The table lists the minimum direct gap and formation energy of 12 crystals of space group Pnma. I calculated all values with PBEsol in VASP.

| crystal | minimum direct gap (eV) | formation energy (eV/atom) |
|---|---|---|
| BaSi2 | 0.73 | -0.3810 |
| SnS | 0.79 | -0.4954 |
| AlHSe2 | 2.05 | -0.5050 |
| TaAgS3 | 0.42 | -0.6689 |
| ZnSnO3 | 1.25 | -1.5939 |
| Ba2CdS3 | 2.12 | -1.6783 |
| CaZrS3 | 0.42 | -1.8047 |
| MgSO4 | 5.74 | -2.0757 |
| LiZnPO4 | 4.14 | -2.1938 |
| LaInO3 | 2.90 | -2.6172 |
| HfPbO3 | 2.63 | -2.6631 |
| MgHfO3 | 4.49 | -3.2409 |

The highest formation energy in the table belongs to BaSi2 (-0.3810 eV/atom), the lowest to MgHfO3 (-3.2409 eV/atom). Where the minimum direct gap is larger, the formation energy is mostly lower. The tendency does not hold for AlHSe2 and CaZrS3. With 2.05 eV against 0.42 eV, AlHSe2 has the larger minimum direct gap, but its formation energy, -0.5050 eV/atom, is higher than that of CaZrS3, -1.8047 eV/atom. Averaged over the 6 crystals that contain oxygen, the formation energy is -2.3974 eV/atom. For the rest it is -0.9222 eV/atom.